Crystals of three elements and their calculated basal-plane Drude plasma energy and product of resistivity and mean free path

Calculations with PBEsol in GPAW 26.7.0 supply the basal-plane Drude plasma energy and product of resistivity and mean free path of 10 crystals of three elements, and these values make up the table below. It should be kept in mind that the mean atomic mass follows from the formula alone and is not a computed result.

| crystal | structure | basal-plane Drude plasma energy (eV) | mean atomic mass (u) | resistivity × mean free path (×10⁻¹⁶ Ω m²) |
|---|---|---|---|---|
| HfMoC | P3m1 | 2.559 | 95.5 | 18.3 |
| Zr2CN | R3m | 3.880 | 52.1 | 15.9 |
| TiMoGe4 | P4/mmm | 4.722 | 72.4 | 15.1 |
| TiWC | R3m | 3.134 | 81.2 | 13.1 |
| ZrTaN2 | P-6m2 | 3.652 | 75.0 | 12.5 |
| WSiGe2 | P-4m2 | 3.862 | 89.3 | 12.4 |
| TiMoGe2 | P4mm | 5.825 | 72.3 | 11.9 |
| TiTaGe2 | P4/mmm | 5.473 | 93.5 | 9.2 |
| Cu2AgSn | P-6m2 | 7.887 | 88.4 | 8.8 |
| AlNiCu | I4mm | 6.841 | 49.7 | 7.4 |

A general tendency may be observed here: the larger the product of resistivity and mean free path, the lower, as a rule, the basal-plane Drude plasma energy. One exception is Zr2CN. Its product of resistivity and mean free path of 15.9 ×10⁻¹⁶ Ω m² exceeds the 13.1 ×10⁻¹⁶ Ω m² of TiWC, while its basal-plane Drude plasma energy, at 3.880 eV, is higher than that of TiWC, at 3.134 eV. TiMoGe4 and ZrTaN2 provide another counterexample. With 15.1 ×10⁻¹⁶ Ω m² against 12.5 ×10⁻¹⁶ Ω m², TiMoGe4 has the larger product of resistivity and mean free path of the two, but its basal-plane Drude plasma energy, 4.722 eV, is higher than the value of 3.652 eV for ZrTaN2.